Copper-doped crystals that contain oxygen compared by distance to the site's neighbours, substitution energy and change in volume per atom

For 16 copper-doped crystals that contain oxygen, we calculated the distance to the site's neighbours, substitution energy and change in volume per atom with MACE-MPA-0 in MACE, and the results are listed in the table.

| crystal | crystal structure | defect | mean distance to neighbours (Å) | substitution energy (eV) | change in volume (%) |
|---|---|---|---|---|---|
| Zr2HfSnS2O6 | Fmm2 | Cu-doped, cell of 24 atoms | 2.1245 | 7.952 | 5.155 |
| Zn2Al3InO8 | Cm | Cu-doped, cell of 28 atoms | 1.9928 | 2.414 | 0.006 |
| Mg3ZnO4 | C2/m | Cu-doped, cell of 32 atoms | 2.1627 | 2.046 | -0.040 |
| Zn2Al3GaO8 | R-3m | Cu-doped, cell of 28 atoms | 1.9893 | 2.510 | 0.019 |
| MgBe3O4 | I-42m | Cu-doped, cell of 64 atoms | 1.9551 | 4.483 | -0.040 |
| ZnGeO3 | R3c | Cu-doped, cell of 40 atoms | 2.0391 | 2.179 | 0.016 |
| Mg3Zn2O5 | R-3m | Cu-doped, cell of 40 atoms | 2.1693 | 4.783 | 0.023 |
| ZrHfO4 | I4_1/a | Cu-doped, cell of 24 atoms | 1.9604 | 10.773 | -0.999 |
| Mg3CdO4 | P-4m2 | Cu-doped, cell of 32 atoms | 2.0347 | 4.533 | 0.142 |
| Na2Nb4O11 | C2/m | Cu-doped, cell of 34 atoms | 2.4562 | 3.278 | -0.233 |
| Zn3CdO4 | P3m1 | Cu-doped, cell of 32 atoms | 2.0400 | 2.236 | -0.182 |
| Zn2CdO3 | Imm2 | Cu-doped, cell of 30 atoms | 2.0105 | 2.318 | -0.197 |
| TiO2 | I4_1/amd | Cu-doped, cell of 54 atoms | 2.0368 | 8.182 | -0.709 |
| MgZn2O3 | Cm | Cu-doped, cell of 36 atoms | 2.0342 | 4.609 | 0.122 |
| Mg4ZnO5 | R-3m | Cu-doped, cell of 40 atoms | 2.1850 | 1.861 | 0.019 |
| CaZnO2 | P3m1 | Cu-doped, cell of 48 atoms | 2.2000 | 4.858 | -1.313 |

Of all the crystals listed, Cu-doped Zr2HfSnS2O6 has the largest change in volume per atom (5.155 %) and Cu-doped CaZnO2 the smallest (-1.313 %). Sorting the table by substitution energy does not put the change in volume per atom in any recognisable order. Each defect is taken as neutral, and any atom added or removed is exchanged with the pure element.